Maximum zone-centre phonon frequency without LO shift, Young's modulus, minimum optical phonon frequency and bulk modulus of crystals of space group C2/m

The table below lists the maximum zone-centre phonon frequency without LO shift, Young's modulus, minimum optical phonon frequency and bulk modulus of 16 crystals of space group C2/m, all calculated with PET-OMat-S in UPET 0.3.1.

```
crystal,"max. phonon at Γ, no LO shift (cm⁻¹)",Young's modulus (GPa),min. optical phonon at Γ (cm⁻¹),bulk modulus (GPa)
Ti5MoC6,710.8,438.6,177,265.3
Sc5Al3N8,696.4,342.9,172,208.0
Sc4Al3InN8,677.4,326.1,101,199.2
Y2Sc3AlN6,615.6,292.7,-95,182.0
Zr8C3N5,597.7,368.6,112,231.6
Si,522.5,127.5,105,79.3
ScBiN2,517.5,212.6,44,132.4
SiGePb2,479.1,12.0,16,28.4
Zr2ZnAl2Ni,363.4,141.8,92,113.0
TiMo6,259.1,233.1,115,226.7
TaNbMo2,236.2,163.5,140,216.0
Cd4Ni3,228.4,60.2,53,75.0
Cu5Au2,217.9,70.0,62,135.4
Hf4ZnAu,167.6,139.3,40,116.8
TaAg5,164.3,81.2,58,108.2
Pb5TeSe4,127.9,55.4,19,42.2
```

Of the crystals in the table, Ti5MoC6 has the highest minimum optical phonon frequency (177 cm⁻¹) and Y2Sc3AlN6 the lowest minimum optical phonon frequency (-95 cm⁻¹). The bulk modulus and the minimum optical phonon frequency mostly move together in this table, with a higher bulk modulus usually meaning a higher minimum optical phonon frequency. An example that does not fit is Y2Sc3AlN6, whose bulk modulus of 182.0 GPa is higher than the 79.3 GPa of Si, while its minimum optical phonon frequency, at -95 cm⁻¹, is lower than the 105 cm⁻¹ of Si. Another pair that does not fit is Zr8C3N5 and Sc5Al3N8. Although Zr8C3N5 has the higher bulk modulus, at 231.6 GPa versus 208.0 GPa, its minimum optical phonon frequency is lower: 112 cm⁻¹ against 172 cm⁻¹ for Sc5Al3N8. The 3 crystals that contain molybdenum have a mean minimum optical phonon frequency of 144 cm⁻¹, the others one of 60 cm⁻¹. When you read the phonon frequencies below, look out for negative values. They stand for imaginary frequencies, and they tell us that the structure is not stable as it is.